**Table of density and mean nearest-neighbour distance for crystals that contain silicon**

Calculated density and mean nearest-neighbour distance are given below for 14 crystals that contain silicon. All values were obtained with rev-vdW-DF2 using VASP.

```
crystal             density (g/cm³)  mean nearest-neighbour distance (Å)
SiC (wurtzite)                  3.2                                1.890
SiGe7C8 (P3m1)                  5.1                                1.892
Si3Ge3N8 (R-3m)                 5.3                                1.893
SiGe8C7 (P3m1)                  5.2                                1.906
Zr3Si3Ge2C4 (P3m1)              4.8                                2.102
SiSnSbN (P3m1)                  4.6                                2.118
SiGeP2Br2 (C2)                  3.2                                2.225
SiTe3O (Cm)                     5.4                                2.436
SiGe2Sn (P-4m2)                 4.7                                2.512
Ti2TaVSi8 (C222)                5.5                                2.513
HfTi2VSi8 (C222)                5.3                                2.521
LaCu2Si2 (I4/mmm)               6.3                                2.575
SiSbTe3 (R-3)                   5.5                                2.618
ZrSiTe (P4/nmm)                 6.3                                2.787
```

A similar density does not guarantee a similar mean nearest-neighbour distance: SiGe8C7 and HfTi2VSi8 have a density of 5.2 g/cm³ and 5.3 g/cm³, but a mean nearest-neighbour distance of 1.906 Å and 2.521 Å. As a rule, though not always, a higher density comes with a larger mean nearest-neighbour distance. SiGe7C8 and SiGeP2Br2 run against this trend. The density of SiGe7C8 is higher (5.1 g/cm³ versus 3.2 g/cm³), while its mean nearest-neighbour distance is smaller (1.892 Å versus 2.225 Å). Among the 3 crystals that contain tellurium, the density averages 5.7 g/cm³. Among the remaining crystals it averages 4.8 g/cm³. It should be borne in mind that such calculations do not establish whether all of these crystals can be made. Some are only on paper.